## Change in volume per atom, maximum gap near the Fermi level and distance to the site's neighbours of point defects in crystals that contain gallium

This table covers 7 point defects in crystals that contain gallium. For each crystal it gives the change in volume per atom, maximum gap near the Fermi level and distance to the site's neighbours. The values come from calculations with r2SCAN, run in the unnamed code.

| crystal | crystal structure | defect | change in volume (%) | max. gap near the Fermi level (eV) | mean distance to neighbours (Å) |
|---|---|---|---|---|---|
| Li2AlGaO4 | C222_1 | Ag-doped, cell of 32 atoms | 3.72 | 2.99 | 2.30 |
| GaAgO2 | Pna2_1 | Ge-doped, cell of 32 atoms | 0.64 | 0.58 | 1.76 |
| GaAlN2 | R3m | 8.33% Sn | 1.80 | 2.35 | 2.08 |
| Ga5As4P | Cm | Ge-doped, cell of 50 atoms | 0.05 | 1.16 | 2.41 |
| AlGa2In3N6 | Cm | Pb-doped, cell of 36 atoms | 1.36 | 0.77 | 2.20 |
| Ga2InP3 | I-4m2 | Si-doped, cell of 30 atoms | −2.05 | 1.80 | 2.28 |
| LuYGa2O6 | Imm2 | 8.33% Cl | 11.44 | 3.26 | 2.50 |

The table shows a tendency. The change in volume per atom mostly grows with the maximum gap near the Fermi level. Si-doped Ga2InP3 and Ge-doped GaAgO2 form an exception. Si-doped Ga2InP3 has the larger maximum gap near the Fermi level of the two, with 1.80 eV against 0.58 eV. Its change in volume per atom, however, is smaller, with −2.05 % against 0.64 %. Among these crystals, the maximum gap near the Fermi level is largest for LuYGa2O6 with 8.33% Cl (3.26 eV). It is smallest for Ge-doped GaAgO2 (0.58 eV).